In this exercise we look at 13 point defects in crystals that contain aluminium. Their outward shift of the neighbours and maximum shift of a host atom were calculated with r2SCAN+rVV10, using the unnamed code, and are listed in the table.

| crystal | crystal structure | defect | mean outward shift of neighbours (Å) | max. shift of a host atom (Å) |
|---|---|---|---|---|
| AlGaBi2 | P-4m2 | Bi-on-Ga antisite, cell of 32 atoms | 0.3 | 0.308 |
| ScAlN2 | P4/mmm | Al vacancy, cell of 63 atoms | 0.2 | 0.270 |
| Al4Ga4Sb5As3 | Cm | As-on-Al antisite (site 1 of 4), cell of 32 atoms | 0.1 | 0.160 |
| GaAlP2 | R3m | Al vacancy, cell of 27 atoms | 0.0 | 0.516 |
| TiV3Al2C2 | P3m1 | Al-on-Ti antisite, cell of 32 atoms | 0.0 | 0.015 |
| AlIn3N4 | P-43m | N vacancy, cell of 31 atoms | 0.0 | 0.327 |
| Al4Ga3AsP6 | R3m | Ga-on-Al antisite (site 3 of 4), cell of 56 atoms | 0.0 | 0.005 |
| Al3CoRu2 | Cmmm | Ru vacancy, cell of 23 atoms | 0.0 | 0.045 |
| ScAl3O6 | R3 | O vacancy (site 1 of 2), cell of 39 atoms | 0.0 | 0.052 |
| Sr6AlGaN6 | P-6 | N vacancy (next to 1 Ga), cell of 27 atoms | -0.1 | 0.267 |
| AlIn2As2P | Imm2 | Al vacancy, cell of 29 atoms | -0.2 | 0.306 |
| AlInP2 | Pmc2_1 | Al vacancy, cell of 31 atoms | -0.2 | 0.261 |
| Al4In3As7 | R3m | As vacancy (site 5 of 7), cell of 41 atoms | -0.3 | 0.452 |

For these crystals, the maximum shift of a host atom does not follow the outward shift of the neighbours in any clear way. Of all the crystals listed, the Al vacancy in GaAlP2 has the largest maximum shift of a host atom (0.516 Å) and the Ga-on-Al antisite in Al4Ga3AsP6 the smallest (0.005 Å). A mean maximum shift of a host atom of 0.337 Å is found for the 4 crystals that contain indium, and one of 0.182 Å for the others.